The table lists the effective hole mass and effective electron mass of 13 crystals that contain tin, calculated with PBE in CP2K 2026.2. Before these calculations, the structures had been relaxed with PBEsol. The mean atomic mass is derived from the formula alone. Calculations of this kind do not show whether all of these crystals can be made, and some exist only on paper.

| crystal | structure | mean atomic mass (u) | hole mass (mₑ) | electron mass (mₑ) |
|---|---|---|---|---|
| Si2SnO6 | C2 | 30 | 2.9 | 0.58 |
| Si2GeSnO8 | P3m1 | 31 | 2.0 | 0.55 |
| SnSiO4 | Cmmm | 35 | 1.5 | 0.27 |
| Ge3SnO8 | Immm | 39 | 1.4 | 0.20 |
| BaSrZrSnO6 | P4mm | 53 | 1.3 | 0.31 |
| ZnCd3Sn2O8 | Pm | 55 | 2.5 | 0.14 |
| Ba3ZrSn2O9 | P-3m1 | 59 | 1.1 | 0.32 |
| Si4Ge5Sn | Cm | 59 | 0.1 | 0.24 |
| Cs4Sn3PbF12 | Im-3m | 66 | 0.2 | 0.34 |
| HfSnO3 | Pnma | 69 | 0.6 | 0.39 |
| HfSnS4 | Imma | 71 | 0.3 | 0.18 |
| HfSn2Pb3O9 | P4/mmm | 79 | 1.6 | 0.32 |
| Ti4Pt4Sn3Pb | P-43m | 128 | 0.7 | 0.60 |

Sorting the table by effective electron mass leaves the effective hole mass without a clear pattern. Ti4Pt4Sn3Pb has the largest effective electron mass in the table (0.60 mₑ). The smallest belongs to ZnCd3Sn2O8 (0.14 mₑ).